## Computed elastic constant C11, elastic constant C12, elastic constant C44 and Young's modulus for selected crystals of space group R-3m

In the table, 14 crystals of space group R-3m appear with their elastic constant C11, elastic constant C12, elastic constant C44 and Young's modulus. Each value was calculated with PET-MAD-S 1.6 in UPET 0.3.1.

\begin{tabular}{lrrrr}
\hline
crystal & C11 (GPa) & C12 (GPa) & C44 (GPa) & Young's modulus (GPa) \\
\hline
Si3Ge3N8 & 614.4 & 142.07 & 189 & 515.1 \\
YAl4N5 & 445.9 & 138.99 & 150 & 374.6 \\
ScVC2 & 431.1 & 114.45 & 182 & 407.1 \\
ZrMoN2 & 358.1 & 192.27 & 172 & 209.5 \\
Hf8C5 & 322.3 & 57.01 & 103 & 277.8 \\
ZrTaB2 & 321.2 & 84.61 & 143 & 291.7 \\
Ta2AlC & 314.5 & 89.41 & 106 & 253.1 \\
V2SiC & 289.9 & 84.68 & 109 & 265.1 \\
ZrTaSi2 & 213.3 & 78.90 & 111 & 145.3 \\
TiVGe2 & 190.6 & 46.99 & 110 & 162.9 \\
MgZnSe2 & 121.0 & 51.83 & 30 & 82.8 \\
NaYS2 & 113.3 & 27.24 & 29 & 83.1 \\
Sn2Pb3Se3S2 & 82.1 & 29.62 & 39 & 63.6 \\
Li4IN & 69.4 & 28.97 & 25 & 57.1 \\
\hline
\end{tabular}

- As a rule, though not without exceptions, the crystals with the higher elastic constant C11 were also those with the higher elastic constant C44.
- One exception was Hf8C5. Its elastic constant C11 of 322.3 GPa was higher than the 213.3 GPa of ZrTaSi2, but its elastic constant C44 of 103 GPa was lower than the 111 GPa of ZrTaSi2.
- We also recorded an exception for Ta2AlC against TiVGe2. With elastic constant C11 values of 314.5 GPa and 190.6 GPa, Ta2AlC was the one with the higher elastic constant C11, but its elastic constant C44 (106 GPa) was lower than that of TiVGe2 (110 GPa).
- Of all entries, Si3Ge3N8 had the highest elastic constant C44 (189 GPa) and Li4IN the lowest elastic constant C44 (25 GPa).